Calculated net spin moment per atom, lattice parameter a, density of states near the Fermi level and degree of spin polarisation near the Fermi level of crystals with the rock-salt structure

Calculated net spin moment per atom, lattice parameter a, density of states near the Fermi level and degree of spin polarisation near the Fermi level are given for 12 crystals with the rock-salt structure. The calculations used PBE and were run in VASP.

| crystal | net moment per atom (μB) | a (Å) | DOS within 0.2 eV of the Fermi level (states/eV per atom) | degree of spin polarisation (%) |
|---|---|---|---|---|
| NiO | 0.882 | 4.213 | 0.56 | 8.4 |
| ErSb | 1.338 | 6.244 | 3.74 | 88.4 |
| ErAs | 1.388 | 5.830 | 3.58 | 90.3 |
| MnN | 1.440 | 4.115 | 0.66 | 3.0 |
| HoTe | 1.679 | 6.267 | 3.03 | 90.5 |
| HoS | 1.709 | 5.577 | 2.46 | 90.3 |
| NdTe | 1.868 | 6.444 | 2.53 | 89.2 |
| FeO | 2.000 | 4.310 | 0.68 | 99.4 |
| MnO | 2.386 | 4.447 | 0.45 | 42.9 |
| TbSe | 2.780 | 5.862 | 2.95 | 88.5 |
| TbS | 2.797 | 5.604 | 2.86 | 89.0 |
| SmO | 2.945 | 5.036 | 3.37 | 95.7 |

In this table the lattice parameter a is largest for NdTe and smallest for MnN, with values of 6.444 Å and 4.115 Å. A larger lattice parameter a mostly goes with a higher density of states near the Fermi level in this set. The tendency does not hold for NdTe compared with ErAs. With a larger lattice parameter a (6.444 Å, against 5.830 Å for ErAs), NdTe has a lower density of states near the Fermi level, 2.53 states/eV per atom against 3.58 states/eV per atom.